# Crystals that contain palladium and their longitudinal speed of sound and shear modulus

r2SCAN calculations performed in VASP 6.6.1 provide the longitudinal speed of sound and shear modulus of the 10 crystals that contain palladium collected here.

```
crystal               longitudinal speed of sound (km/s)  shear modulus (GPa)
VPdPt (Pmmm)                                         5.2                99.99
Pd3Ir (Cu3Au type)                                   5.0                91.45
GaPd5P (P4/mmm)                                      5.2                69.20
PdSi (Pmmn)                                          5.6                59.31
Pd3Pt (Cu3Au type)                                   4.4                48.71
SrPd2O6 (P-31m)                                      5.2                33.79
Pd3PtS4 (Fmmm)                                       4.6                24.60
PdS (P4_2/mmc)                                       4.8                21.46
Mg2Pd (antifluorite)                                 4.6                20.82
PdSe (P4_2/mmc)                                      3.9                14.08
```

Shear modulus and longitudinal speed of sound are positively correlated in this set: crystals whose shear modulus is higher mostly have a higher longitudinal speed of sound. Compared with PdS, Pd3Pt combines a higher shear modulus (48.71 GPa versus 21.46 GPa) with a lower longitudinal speed of sound (4.4 km/s versus 4.8 km/s), contrary to the tendency stated above. Likewise, VPdPt combines a higher shear modulus than PdSi (99.99 GPa versus 59.31 GPa) with a lower longitudinal speed of sound (5.2 km/s versus 5.6 km/s). Among these crystals, PdSi has the highest longitudinal speed of sound (5.6 km/s) and PdSe the lowest longitudinal speed of sound (3.9 km/s).